Calculated volume per atom and formation energy of crystals that contain antimony

Below are 8 crystals that contain antimony with their volume per atom and formation energy, calculated with PET-OMAD-S using UPET. No calculation was needed for the mean atomic mass. It is fixed by each formula.

```
crystal       structure  mean atomic mass (u)  volume per atom (Å³)  formation energy (eV/atom)
GaIn4Sb5          I-4m2                 113.8                 33.35                     -0.0768
Zn3Sb        Cu3Au type                  79.5                 17.97                      0.1602
TiSb2            I4/mcm                  97.1                 21.04                     -0.4656
Ga3InSb2As2          Pm                  89.7                 26.90                     -0.1734
GaSbP6              R3m                  47.2                 18.84                     -0.0202
B3SbN4            P-43m                  26.3                  8.35                      0.1953
In3SbAsP             Cm                  95.4                 29.15                     -0.1411
PdSb2              Pa-3                 116.6                 22.53                     -0.3702
```

On the whole, the mean atomic mass and the volume per atom rise together, though not in every case. TiSb2 and Ga3InSb2As2 go against this. TiSb2 has the higher mean atomic mass (97.1 u against 89.7 u), yet its volume per atom is smaller (21.04 Å³ against 26.90 Å³). The largest volume per atom belongs to GaIn4Sb5 (33.35 Å³), the smallest volume per atom to B3SbN4 (8.35 Å³). Averaged over the 3 crystals that contain indium, the volume per atom is 29.80 Å³. For the others it is 17.75 Å³.